### Films that contain magnesium: electron affinity and mean nearest-neighbour distance

For 15 films that contain magnesium, we compute the electron affinity and mean nearest-neighbour distance with PBEsol, using VASP, and collect the results in the table below.

```
crystal,crystal structure,film,electron affinity (eV),mean nearest-neighbour distance (Å)
MgCdTe2(11-20),P3m1,9.2 Å,3.618,2.751
Mg2SeS(11-20),R-3m,5.6 Å,4.230,2.577
Mg4TeSe3(010),Cm,6.4 Å,3.353,2.546
MgCdSe2(11-20),R-3m,3.9 Å,4.070,2.533
MgCd3Se3S(11-20),R3m,6.4 Å,3.996,2.527
MgZn3CdSe5(100),Imm2,4.1 Å,3.568,2.406
MgZnSe2(11-20),R3m,4.1 Å,3.386,2.401
MgZn3Se2S2(11-20),P3m1,7.8 Å,3.561,2.340
Mg2CdO3(100),C2/m,19.8 Å,3.032,2.124
Mg2ZnCdO4(11-20),R-3m,6.1 Å,4.241,2.037
Sr2MgWO6(100),I4/m,11.1 Å,3.589,2.004
MgHgO2(11-20),P3m1,8.4 Å,5.097,1.987
MgO(10-10),wurtzite,14.3 Å,2.585,1.942
MgTiO3(0001),R-3,18.5 Å,2.391,1.895
MgGeO2(001),Pnma,10.1 Å,3.706,1.895
```

The electron affinity does not follow the mean nearest-neighbour distance in any clear way here. Sr2MgWO6(100) and MgHgO2(11-20) have nearly the same mean nearest-neighbour distance (2.004 Å and 1.987 Å), but their electron affinities differ clearly (3.589 eV and 5.097 eV). The largest electron affinity we find is that of MgHgO2(11-20), 5.097 eV, and the smallest electron affinity is that of MgTiO3(0001), 2.391 eV.